## Computed volume per atom and density for crystals of space group Cm that contain selenium

I calculated the volume per atom and density of 9 crystals of space group Cm that contain selenium with PBE+D3(BJ), using GPAW, and collect the results in the table below. Unlike the other columns, the mean atomic mass is not a result of the calculations but is fixed by the formula. Calculations of this kind do not show whether all of these crystals can be made, and some of them exist only on paper.

| crystal | volume per atom (Å³) | mean atomic mass (u) | density (g/cm³) |
|---|---|---|---|
| Mo4SeS7 | 17.6 | 57 | 5.41 |
| Nb3TeSe5 | 21.4 | 89 | 6.91 |
| Hf3SnSe3S5 | 23.0 | 88 | 6.32 |
| Al6Se5S | 24.1 | 49 | 3.39 |
| GaInSb2Te2Se4 | 26.2 | 100 | 6.34 |
| ZrHf3Te4Se4 | 26.6 | 121 | 7.57 |
| Ga2Sb2Te3Se3 | 27.0 | 100 | 6.18 |
| BiSb3Te4Se2 | 30.0 | 124 | 6.87 |
| Bi2Sb2Te5Se | 30.8 | 138 | 7.44 |

The volume per atom and the mean atomic mass broadly go together in this table. A larger volume per atom usually comes with a higher mean atomic mass. The trend breaks down for Al6Se5S relative to Nb3TeSe5. Its volume per atom is larger, at 24.1 Å³ against 21.4 Å³, but its mean atomic mass is lower, at 49 u against 89 u.

At 30.8 Å³, the volume per atom of Bi2Sb2Te5Se is the largest in the table. The smallest volume per atom, 17.6 Å³, belongs to Mo4SeS7. Splitting the table, the 4 crystals that contain antimony average 28.5 Å³ in volume per atom, while the others average 22.5 Å³.